Results for sheets that contain sulfur: work function and density of states near the Fermi level

The table lists 8 sheets that contain sulfur together with their work function and density of states near the Fermi level. All values were calculated with PBEsol in VASP 6.6.1. These results rest on structures relaxed with PBE+D3(BJ), which is another method than the one used here.

| crystal | form | work function (eV) | DOS within 0.2 eV of the Fermi level (states/eV per atom) |
|---|---|---|---|
| NbS2 | single layer | 5.3 | 0.60 |
| TiMoS4 | 2 layers | 6.2 | 0.55 |
| TaS2 | single layer | 5.1 | 0.49 |
| ReW2MoS8 | 2 layers | 4.1 | 0.44 |
| NbSnSe2S2 | 3 layers | 5.5 | 0.40 |
| MoSnSe2S2 | 2 layers | 5.6 | 0.36 |
| ZrHfTaS6 | 2 layers | 5.3 | 0.31 |
| GeSeS | 4 layers | 5.7 | 0.15 |

Put the work function column next to the density of states near the Fermi level column and no pattern appears. In this set there is no clear link between them. For the work function, the two ends of the range are TiMoS4 and ReW2MoS8. TiMoS4 sits at the top with 6.2 eV, and ReW2MoS8 sits at the bottom with 4.1 eV.